# Table of density of states near the Fermi level and work function: films with (11-20) faces

The table gives density of states near the Fermi level and work function for 12 films with (11-20) faces, calculated with RPBE in GPAW. The structures used here were relaxed in advance at the PBE level.

```
crystal         crystal structure    film  DOS within 0.2 eV of the Fermi level (states/eV per atom)  work function (eV)
AuSbTe2(11-20)                R3m   8.3 Å                                                        0.6                 4.9
RuBiO3(11-20)                 R3c  11.6 Å                                                        0.6                 4.6
Al2AsP(11-20)                R-3m   5.5 Å                                                        0.6                 4.5
CoRh(11-20)               WC type   4.0 Å                                                        1.3                 4.3
VN(11-20)                 WC type   4.1 Å                                                        1.0                 3.8
TaSiC2(11-20)              P6_3mc   6.4 Å                                                        0.2                 3.8
TiMoC(11-20)                 P3m1   7.5 Å                                                        0.8                 3.4
ScVC2(11-20)                 R-3m   9.2 Å                                                        0.3                 3.3
HfMoC(11-20)                 P3m1   4.7 Å                                                        0.6                 3.3
HfAl(11-20)               WC type  10.7 Å                                                        0.6                 3.2
HfGa(11-20)               WC type   9.4 Å                                                        0.8                 3.0
BaZrO2(11-20)                 R3m   3.7 Å                                                        0.7                 2.0
```

The work function and the density of states near the Fermi level show no obvious connection here. At the top of the range in work function stands AuSbTe2(11-20), with 4.9 eV. At the bottom stands BaZrO2(11-20), with 2.0 eV.